For 13 crystals that contain zirconium we calculated the effective electron mass, formation energy and band gap with r2SCAN+D3(BJ)-ATM in the unnamed code, and the results are in the table below.

```json
[
  {"crystal": "ZrHf3O8 (P1)", "electron mass (mₑ)": 1.96, "formation energy (eV/atom)": -3.80, "band gap (eV)": 4.668},
  {"crystal": "MgZrTiO5 (Cmc2_1)", "electron mass (mₑ)": 2.47, "formation energy (eV/atom)": -3.40, "band gap (eV)": 3.753},
  {"crystal": "ZrS2 (Pnma)", "electron mass (mₑ)": 0.77, "formation energy (eV/atom)": -1.77, "band gap (eV)": 0.654},
  {"crystal": "ZrGeO4 (P2/c)", "electron mass (mₑ)": 1.44, "formation energy (eV/atom)": -2.66, "band gap (eV)": 4.033},
  {"crystal": "Zr2SO3 (Pmn2_1)", "electron mass (mₑ)": 0.51, "formation energy (eV/atom)": -3.08, "band gap (eV)": 1.442},
  {"crystal": "Zr2AuIrSn2 (R3m)", "electron mass (mₑ)": 0.63, "formation energy (eV/atom)": -0.86, "band gap (eV)": 1.292},
  {"crystal": "BaZrAl2O6 (R32)", "electron mass (mₑ)": 1.59, "formation energy (eV/atom)": -3.20, "band gap (eV)": 3.544},
  {"crystal": "Zr3HfO8 (P1)", "electron mass (mₑ)": 2.48, "formation energy (eV/atom)": -3.78, "band gap (eV)": 4.453},
  {"crystal": "Zr4HfO10 (Immm)", "electron mass (mₑ)": 0.89, "formation energy (eV/atom)": -3.73, "band gap (eV)": 3.930},
  {"crystal": "Zr3HfO8 (C222)", "electron mass (mₑ)": 0.65, "formation energy (eV/atom)": -3.73, "band gap (eV)": 4.586},
  {"crystal": "K2La2ZrSn3O12 (I4mm)", "electron mass (mₑ)": 0.42, "formation energy (eV/atom)": -2.71, "band gap (eV)": 3.623},
  {"crystal": "MgZr2O5 (Cmcm)", "electron mass (mₑ)": 1.57, "formation energy (eV/atom)": -3.53, "band gap (eV)": 4.925},
  {"crystal": "ZrSi2GeO8 (Pm)", "electron mass (mₑ)": 0.76, "formation energy (eV/atom)": -2.71, "band gap (eV)": 2.080}
]
```

Zr2AuIrSn2 comes out with the highest formation energy, at -0.86 eV/atom, while ZrHf3O8 has the lowest formation energy, at -3.80 eV/atom. On the whole, the band gap and the formation energy move in opposite directions: a larger band gap tends to come with a lower formation energy. The trend breaks for ZrGeO4 and BaZrAl2O6. ZrGeO4 has a band gap of 4.033 eV and BaZrAl2O6 one of 3.544 eV, yet the formation energy is -2.66 eV/atom for ZrGeO4 and -3.20 eV/atom for BaZrAl2O6, so higher for ZrGeO4. The 4 crystals that contain hafnium have a mean formation energy of -3.76 eV/atom, the others one of -2.66 eV/atom.